The substitution energy, change in volume per atom and distance to the site's neighbours of 8 aluminium-doped crystals that contain cadmium were calculated with PBEsol, using GPAW, and are collected in the table.

```
crystal	crystal structure	defect	substitution energy (eV)	change in volume (%)	mean distance to neighbours (Å)
KCd13	Fm-3c	Al-doped, cell of 28 atoms	0.18	-1.01	2.911
Cd4Hg2SeS5	P3m1	Al-doped, cell of 36 atoms	-1.12	-0.51	2.380
Cd2SeS	P3m1	Al-doped, cell of 36 atoms	0.04	-0.45	2.347
CdSnSe2	P4/mmm	Al-doped, cell of 32 atoms	-0.04	-0.30	2.681
CdSe	zinc blende	Al-doped, cell of 32 atoms	0.28	-0.29	2.447
ZnCd5Se6	R3	Al-doped, cell of 24 atoms	0.50	-0.06	2.451
ZnCd3Se4	P-43m	Al-doped, cell of 32 atoms	0.34	1.28	2.437
Zn3Cd3SeS5	Cm	Al-doped, cell of 24 atoms	0.65	1.83	2.368
```

Crystals with a larger change in volume per atom mostly have a higher substitution energy as well. Compare Al-doped CdSnSe2 with Al-doped KCd13: the change in volume per atom is −0.30 % and −1.01 % respectively, so Al-doped CdSnSe2 has the larger change in volume per atom, yet its substitution energy is lower (−0.04 eV against 0.18 eV).

The defects are neutral, and their energies are for atoms exchanged with the pure elements.